## Density of states near the Fermi level, minimum optical phonon frequency and volume per atom of crystals of space group P4_2/mmc

The table below lists the density of states near the Fermi level, minimum optical phonon frequency and volume per atom of 7 crystals of space group P4_2/mmc, all calculated with r2SCAN in the unnamed plane-wave code.

| crystal | DOS within 0.2 eV of the Fermi level (states/eV per atom) | min. optical phonon at Γ (cm⁻¹) | volume per atom (Å³) |
|---|---|---|---|
| LiPbAs | 0.2 | −128.1 | 28.087 |
| PtTe | 0.1 | 80.6 | 26.578 |
| LiPbP | 0.2 | −126.5 | 26.153 |
| CuSe | 0.3 | 110.4 | 20.896 |
| LiPbN | 0.2 | −155.1 | 16.889 |
| TaW3 | 0.6 | 104.5 | 16.589 |
| ReW3 | 0.7 | 86.5 | 15.809 |

A larger volume per atom mostly comes with a lower density of states near the Fermi level in this table, though not in every case. Exceptions exist. For LiPbAs, the volume per atom is 28.087 Å³ and the density of states near the Fermi level 0.2 states/eV per atom, for PtTe they are 26.578 Å³ and 0.1 states/eV per atom, so the volume per atom of LiPbAs is larger while its density of states near the Fermi level is higher. Of all entries, ReW3 has the highest density of states near the Fermi level at 0.7 states/eV per atom, and PtTe has the lowest density of states near the Fermi level at 0.1 states/eV per atom.

A quick reading guide for the phonon table: frequencies listed as negative are imaginary, and any imaginary frequency shows that the structure is unstable in this form.